Calculated density of states near the Fermi level and maximum atomic spin moment of point defects in crystals that contain cobalt

For 9 point defects in crystals that contain cobalt, we calculated the density of states near the Fermi level and maximum atomic spin moment with PBEsol, using VASP 6.6.1, and the results are collected in the table below.

```
crystal     crystal structure                                             defect  DOS within 0.4 eV of the Fermi level (states/eV per atom)  max. spin moment of an atom (μB)
FeCoNiPt                 Pmmm                                             25% Cu                                                      0.815                               2.9
Co3NiSi4               P4/mmm                                           16.7% Fe                                                      0.640                               1.0
Fe8CoNi7                 P2/m                                           14.3% Cu                                                      0.862                               2.5
Mn2Co2N                  Cmmm                          C-doped, cell of 25 atoms                                                      0.872                               2.4
FeCo                CsCl type                         Au-doped, cell of 32 atoms                                                      0.805                               2.8
MnCo2Sn               Heusler                                           12.5% Ga                                                      0.480                               3.2
Ti3Al4Co                 P3m1  Co-on-Ti antisite (site 2 of 3), cell of 32 atoms                                                      0.902                               0.7
TiTa2NbCo8               P3m1                                           4.17% Al                                                      1.380                               0.6
Co2Si                    Pnma                         Cu-doped, cell of 24 atoms                                                      0.931                               0.4
```

Among these crystals, TiTa2NbCo8 with 4.17% Al has the highest density of states near the Fermi level at 1.380 states/eV per atom, while MnCo2Sn with 12.5% Ga has the lowest at 0.480 states/eV per atom. The maximum atomic spin moment and the density of states near the Fermi level largely run against each other, so a larger maximum atomic spin moment mostly comes with a lower density of states near the Fermi level. The trend does not hold for FeCoNiPt with 25% Cu and Co3NiSi4 with 16.7% Fe. Although the maximum atomic spin moment of FeCoNiPt with 25% Cu, 2.9 μB, is larger than that of Co3NiSi4 with 16.7% Fe, 1.0 μB, its density of states near the Fermi level is higher, at 0.815 states/eV per atom against 0.640 states/eV per atom.